Density of states near the Fermi level, change in volume per atom, distance to the site's neighbours and substitution energy of point defects in crystals that contain titanium

The table lists the density of states near the Fermi level, change in volume per atom, distance to the site's neighbours and substitution energy of 8 point defects in crystals that contain titanium. All values were calculated with r2SCAN in VASP 6.6.1.

| crystal | crystal structure | defect | DOS within 0.4 eV of the Fermi level (states/eV per atom) | change in volume (%) | mean distance to neighbours (Å) | substitution energy (eV) |
|---|---|---|---|---|---|---|
| HfTi3C2N2 | P4/mmm | Sn-doped, cell of 32 atoms | 0.29 | 1.88 | 2.25 | 6.19 |
| TiN | rock salt | Rh-doped, cell of 32 atoms | 0.46 | 0.58 | 2.16 | 5.88 |
| HfTiN2 | P4/mmm | W-doped, cell of 32 atoms | 0.40 | 0.10 | 2.25 | 3.88 |
| ZrHfTiN3 | Imm2 | S-doped, cell of 30 atoms | 0.39 | 3.45 | 2.46 | 2.32 |
| ZrHfTi2Si4 | P-1 | In-doped, cell of 32 atoms | 0.36 | 2.06 | 2.77 | 1.84 |
| Hf3TiN4 | Pmmm | Zr-doped, cell of 32 atoms | 0.33 | 0.37 | 2.27 | 0.06 |
| TiAl | P4/mmm | Ga-doped, cell of 32 atoms | 0.80 | -0.24 | 2.83 | -0.16 |
| TiTaCN | R3m | O-doped, cell of 28 atoms | 0.36 | 0.08 | 2.31 | -2.37 |

The data show a tendency for the distance to the site's neighbours and the substitution energy to move in opposite directions. A crystal with a larger distance to the site's neighbours mostly has a lower substitution energy. A counterexample is found in S-doped ZrHfTiN3 and Zr-doped Hf3TiN4. With 2.46 Å against 2.27 Å, S-doped ZrHfTiN3 has the larger distance to the site's neighbours. With 2.32 eV against 0.06 eV, its substitution energy is still higher than that of Zr-doped Hf3TiN4.